Density of states near the Fermi level and Fermi velocity computed for crystals that contain tantalum

Calculations with PW91 in FLEUR give the density of states near the Fermi level and Fermi velocity of the 9 crystals that contain tantalum shown in the table. All structures had been relaxed with PBEsol before these calculations were made. The mean atomic mass is not a result of the calculations. It follows directly from the chemical formula.

| crystal | DOS within 0.2 eV of the Fermi level (states/eV per atom) | mean atomic mass (u) | mean Fermi velocity (×10⁵ m/s) |
|---|---|---|---|
| TaNb3 (Fm-3m) | 1.47 | 114.9 | 5.314 |
| TaIn2Ni (I4/mmm) | 1.34 | 117.3 | 2.041 |
| Ta3Ag (Cu3Au type) | 1.17 | 162.7 | 3.803 |
| TaGe (zinc blende) | 0.82 | 126.8 | 3.793 |
| TaRuWMo (F-43m) | 0.77 | 140.5 | 3.981 |
| TaNiH (Amm2) | 0.67 | 80.2 | 4.343 |
| TaMoN (P3m1) | 0.62 | 97.0 | 5.529 |
| TaMoN2 (P-3m1) | 0.39 | 76.2 | 6.093 |
| TaB2 (P6/mmm) | 0.34 | 67.5 | 8.727 |

- The Fermi velocity and the mean atomic mass tend to run in opposite directions: where the Fermi velocity is higher, the mean atomic mass is usually lower.
- The trend does not hold for every pair. Ta3Ag has the higher Fermi velocity (3.803 ×10⁵ m/s against 2.041 ×10⁵ m/s), yet its mean atomic mass is higher than that of TaIn2Ni (162.7 u against 117.3 u).
- Of all entries, TaB2 has the highest Fermi velocity (8.727 ×10⁵ m/s) and TaIn2Ni the lowest (2.041 ×10⁵ m/s).